Crystals that contain aluminium: mean nearest-neighbour distance, transverse speed of sound, longitudinal speed of sound and shear modulus

The table lists the mean nearest-neighbour distance, transverse speed of sound, longitudinal speed of sound and shear modulus of 12 crystals that contain aluminium, which we calculate with r2SCAN+rVV10 in the unnamed code.

| crystal | structure | mean nearest-neighbour distance (Å) | transverse speed of sound (km/s) | longitudinal speed of sound (km/s) | shear modulus (GPa) |
|---|---|---|---|---|---|
| Al3In3Bi3As2P | Cm | 2.5345 | 2.13 | 3.90 | 26 |
| AlIr | CsCl type | 2.5861 | 2.88 | 5.46 | 113 |
| CrAlCdS4 | Imma | 2.4280 | 3.01 | 5.94 | 36 |
| Al2CdS4 | spinel | 2.4366 | 3.15 | 6.20 | 36 |
| Mg3Al | Cu3Au type | 3.0767 | 3.71 | 6.51 | 28 |
| Al3As2P | Imm2 | 2.3981 | 3.76 | 6.61 | 47 |
| Ba2TaAlO6 | Fm-3m | 2.1411 | 3.79 | 6.57 | 110 |
| TaAlFe2 | Heusler | 2.5337 | 3.95 | 6.62 | 165 |
| YSc2AlO6 | R3 | 1.9953 | 4.38 | 8.31 | 84 |
| ScAlO3 | R3c | 1.9063 | 5.20 | 9.17 | 111 |
| YAlO3 | cubic perovskite | 1.9888 | 5.36 | 8.91 | 158 |
| Al2O3 | R-3 | 1.8432 | 6.12 | 10.29 | 143 |

The mean nearest-neighbour distance and the transverse speed of sound run in opposite directions, with a larger mean nearest-neighbour distance generally going with a lower transverse speed of sound. The tendency does not hold for Mg3Al and Al3In3Bi3As2P. With a mean nearest-neighbour distance of 3.0767 Å, Mg3Al exceeds Al3In3Bi3As2P (2.5345 Å) in this respect, but its transverse speed of sound of 3.71 km/s is higher than that of Al3In3Bi3As2P, which is 2.13 km/s. Another exception involves TaAlFe2 and CrAlCdS4. The mean nearest-neighbour distance of TaAlFe2 is larger, at 2.5337 Å compared with 2.4280 Å, but its transverse speed of sound of 3.95 km/s is higher than the 3.01 km/s of CrAlCdS4. Al3In3Bi3As2P and TaAlFe2 have nearly the same mean nearest-neighbour distance (2.5345 Å and 2.5337 Å), but their transverse speed of sound differs clearly (2.13 km/s against 3.95 km/s).